# Volume per atom and minimum direct gap of crystals of space group P-4m2

The table below lists the volume per atom and minimum direct gap of 7 crystals of space group P-4m2, all calculated with AM05 in VASP.

```
crystal    volume per atom (Å³)  minimum direct gap (eV)
Al3BP2N2                 12.837                      0.4
Ga3CuP2S2                19.282                      0.8
HfSnC2                   15.930                      0.9
HfSn3O8                  11.323                      1.5
LuNbO4                   11.084                      2.0
AlBN2                     8.052                      2.9
ZrHfO4                   10.958                      4.3
```

Where the minimum direct gap is larger, the volume per atom tends to be smaller. With a minimum direct gap of 0.8 eV, Ga3CuP2S2 outranks Al3BP2N2 at 0.4 eV. Its volume per atom, however, comes out larger: 19.282 Å³ for Ga3CuP2S2 against 12.837 Å³ for Al3BP2N2. Split the table in two: 3 crystals contain oxygen and average a minimum direct gap of 2.6 eV, and the remaining ones average 1.2 eV. The minimum direct gap ranges from 0.4 eV for Al3BP2N2 up to 4.3 eV for ZrHfO4.